Results for crystals that contain sulfur: band gap and effective hole mass

Using PBE in CP2K, we computed the band gap and effective hole mass of 6 crystals that contain sulfur. The table summarizes these results. All structures had been relaxed with r2SCAN+D3(BJ) before these calculations. The mean atomic mass column requires no calculation. The formula alone determines it.

```
crystal    structure  band gap (eV)  hole mass (mₑ)  mean atomic mass (u)
Hf2TiS6         C2/m          0.477            0.69                 66.36
SnPbS4          P3m1          0.590            0.99                 75.69
HfSeS             Cm          0.779            0.30                 96.51
WMo3Se2S6         Cm          0.815            0.80                 68.50
WMo3S8          Pmm2          0.893            0.73                 60.68
SiSnS4          P3m1          0.895            0.64                 45.84
```

The effective hole mass spans from 0.30 mₑ for HfSeS to 0.99 mₑ for SnPbS4. We find no clear trend between the band gap and the effective hole mass.